A comparison of elastic constant C33, density and elastic constant C13 across crystals that contain scandium

For this report I calculated the elastic constant C33, density and elastic constant C13 of 11 crystals that contain scandium, using MACE-MPA-0+D3(BJ) in MACE, and the results are gathered in the table below.

\begin{tabular}{lrrrr}
\hline
crystal & structure & C33 (GPa) & density (g/cm³) & C13 (GPa) \\
\hline
LuScO3 & R32 & 231.9 & 7.10 & 102 \\
ScAlO3 & R32 & 301.4 & 3.93 & 116 \\
Sc2Zn2CdO6 & R3m & 217.7 & 4.97 & 83 \\
Y2ScInN4 & R3m & 307.0 & 6.19 & 91 \\
LaYSc2O6 & P-3m1 & 211.0 & 4.81 & 110 \\
YScAl2O6 & R3 & 252.1 & 4.41 & 109 \\
Sc2GaInO6 & R3 & 240.2 & 5.33 & 109 \\
ScZnAlO4 & R3m & 270.8 & 4.20 & 95 \\
ScInO3 & R-3c & 159.6 & 5.53 & 83 \\
ScAlO3 & R-3 & 324.2 & 3.95 & 118 \\
ScBiSO2 & I4mm & 152.1 & 6.90 & 41 \\
\hline
\end{tabular}

The density ranges from 3.93 g/cm³ for ScAlO3 (R32) up to 7.10 g/cm³ for LuScO3. On the whole, crystals with a higher density have a lower elastic constant C13, although the pattern is not perfect. LuScO3 and Sc2Zn2CdO6 are a case where the tendency fails, since LuScO3 has the higher density (7.10 g/cm³ compared with 4.97 g/cm³) but an elastic constant C13 that is higher (102 GPa compared with 83 GPa).

Calculations of this kind do not show whether all of these crystals can actually be made, and some of them exist only on paper.